**Exercise: elastic constant C12 and longitudinal speed of sound for crystals of space group R-3**

Below are 9 crystals of space group R-3. For each one the elastic constant C12 and longitudinal speed of sound were calculated with PBEsol, using VASP.

\begin{tabular}{lrr}
\hline
crystal & C12 (GPa) & longitudinal speed of sound (km/s) \\
\hline
MgTiO3 & 145 & 8.686 \\
MgGeO3 & 138 & 7.947 \\
Al6TeO12 & 136 & 9.067 \\
In2O3 & 119 & 5.559 \\
MnZnC2O6 & 106 & 6.751 \\
MgGeS3 & 64 & 5.983 \\
MgGeSe3 & 54 & 4.256 \\
LiBiCl6 & 6 & 2.655 \\
LiAsF6 & -1 & 3.514 \\
\hline
\end{tabular}

- The longitudinal speed of sound ranges from 2.655 km/s for LiBiCl6 to 9.067 km/s for Al6TeO12.
- The longitudinal speed of sound and the elastic constant C12 mostly rise together. A crystal with a higher longitudinal speed of sound usually has a higher elastic constant C12.
- The trend has exceptions. One is Al6TeO12. Its longitudinal speed of sound is 9.067 km/s, above the 8.686 km/s of MgTiO3. But its elastic constant C12, 136 GPa, is lower than the 145 GPa of MgTiO3.
- Now group the crystals. Those that contain oxygen number 5. Their longitudinal speed of sound averages 7.602 km/s, against 4.102 km/s for the others.